Calculated outward shift of the neighbours and maximum shift of a host atom for aluminium vacancies

The table lists the outward shift of the neighbours and maximum shift of a host atom of 10 aluminium vacancies, calculated with PET-OMat-S in UPET.

| crystal | crystal structure | defect | mean outward shift of neighbours (Å) | max. shift of a host atom (Å) |
|---|---|---|---|---|
| Al3GaBiAs3 | R3m | Al vacancy (next to 1 As and 3 Bi), cell of 31 atoms | -0.312 | 0.345 |
| Al3Ga3SbAs5 | P3m1 | Al vacancy (site 2 of 3), cell of 35 atoms | -0.143 | 0.310 |
| AlGa2As2P | P3m1 | Al vacancy, cell of 23 atoms | -0.107 | 0.165 |
| Ti2NbAl12Mo | Pmmm | Al vacancy (site 3 of 6), cell of 31 atoms | -0.045 | 0.131 |
| Al4CoIr2 | R-3m | Al vacancy (11-fold site), cell of 27 atoms | -0.017 | 0.062 |
| TiAl | P4/mmm | Al vacancy, cell of 31 atoms | -0.004 | 0.011 |
| Al3NiRu | I4mm | Al vacancy (next to 2 Al, 4 Ni and 4 Ru), cell of 24 atoms | 0.003 | 0.319 |
| AlGaCu2O4 | P-3m1 | Al vacancy, cell of 31 atoms | 0.165 | 0.169 |
| Al2O3 | C2/m | Al vacancy (6-fold site), cell of 29 atoms | 0.213 | 0.350 |
| Al2InN3 | P3m1 | Al vacancy (site 4 of 4), cell of 47 atoms | 0.251 | 0.272 |

The Al vacancy in Al2O3 has the largest maximum shift of a host atom in the table, 0.350 Å, and the Al vacancy in TiAl has the smallest maximum shift of a host atom, 0.011 Å. No clear trend links the maximum shift of a host atom to the outward shift of the neighbours across these crystals. Similar maximum shifts of a host atom do not guarantee similar outward shifts of the neighbours: the Al vacancy in Al3GaBiAs3 has 0.345 Å and -0.312 Å, the Al vacancy in Al2O3 has 0.350 Å and 0.213 Å.